The table below gives bulk modulus, longitudinal speed of sound and transverse speed of sound for 16 crystals of space group P-62m. All values were obtained from PET-OMat-S calculations carried out in UPET 0.3.1.

\begin{tabular}{lrrr}
\hline
crystal & bulk modulus (GPa) & longitudinal speed of sound (km/s) & transverse speed of sound (km/s) \\
\hline
GaPt2 & 194.96 & 3.8 & 1.438 \\
Lu3Sc5Se & 51.61 & 3.8 & 2.197 \\
Lu3Sc5S & 51.78 & 3.9 & 2.193 \\
YAlPt & 106.30 & 4.2 & 1.996 \\
HfTiTe2 & 95.50 & 4.5 & 2.641 \\
Co3W3SiGe2 & 235.36 & 5.5 & 2.935 \\
Co9Rh2Ir & 188.86 & 5.5 & 3.137 \\
VWSi & 216.09 & 5.8 & 3.039 \\
Sc3Al3Ga2Ru & 94.85 & 6.0 & 3.453 \\
Mo6As5P & 185.08 & 6.3 & 3.661 \\
ZrTiSi & 128.01 & 6.5 & 3.666 \\
Ti3Co3Si2Ge & 171.01 & 6.8 & 3.727 \\
Ti3V3Si2Ge & 156.50 & 6.9 & 3.634 \\
NbCoB & 249.30 & 7.3 & 4.102 \\
Hf2NbMo3N6 & 312.43 & 7.3 & 4.216 \\
HfNb2Mo3N6 & 322.01 & 7.8 & 4.428 \\
\hline
\end{tabular}

In general, the longitudinal speed of sound is higher where the transverse speed of sound is higher, with some exceptions. Compared with YAlPt, Lu3Sc5Se has a higher transverse speed of sound (2.197 km/s versus 1.996 km/s) but a longitudinal speed of sound that is lower (3.8 km/s versus 4.2 km/s), contrary to the general tendency.

One more departure from the trend concerns ZrTiSi and Ti3V3Si2Ge, where the crystal with the higher transverse speed of sound, ZrTiSi at 3.666 km/s against 3.634 km/s, does not have the expected longitudinal speed of sound: its value of 6.5 km/s is lower than the 6.9 km/s found for Ti3V3Si2Ge. The 3 crystals that contain niobium have a mean longitudinal speed of sound of 7.5 km/s, the others one of 5.3 km/s.

The calculations say nothing about whether all of these crystals can be made, and several of them exist so far only on paper.